### Table of band gaps for crystals of space group Pm

For 8 crystals of space group Pm, band gaps were computed at the LDA level with Quantum ESPRESSO, as listed below. The crystal structures had been relaxed with r2SCAN+rVV10 before these calculations. The column of mean atomic mass was taken from the formulas, not computed.

| crystal | mean atomic mass (u) | band gap (eV) |
|---|---|---|
| PtMoTe2Se2 | 117.36 | 0.000 |
| Ge3PbSe4 | 92.62 | 0.594 |
| Ge4TeSe3 | 81.88 | 0.584 |
| PtReTe2Se2 | 132.41 | 0.000 |
| Mg2ZnGe3O6 | 35.66 | 1.119 |
| W2TeSe2S | 114.21 | 0.721 |
| Sn4Te2Se3S2O | 87.26 | 0.000 |
| Mg2ZnSn3O6 | 47.18 | 1.157 |

5 entries contain tellurium. Their band gap averages 0.261 eV, compared with 0.957 eV for the others. The band gap and the mean atomic mass tend to move in opposite directions across the table. Counterexample: W2TeSe2S, band gap 0.721 eV, mean atomic mass 114.21 u, against Ge4TeSe3, band gap 0.584 eV, mean atomic mass 81.88 u. The band gap is larger for W2TeSe2S, the mean atomic mass higher.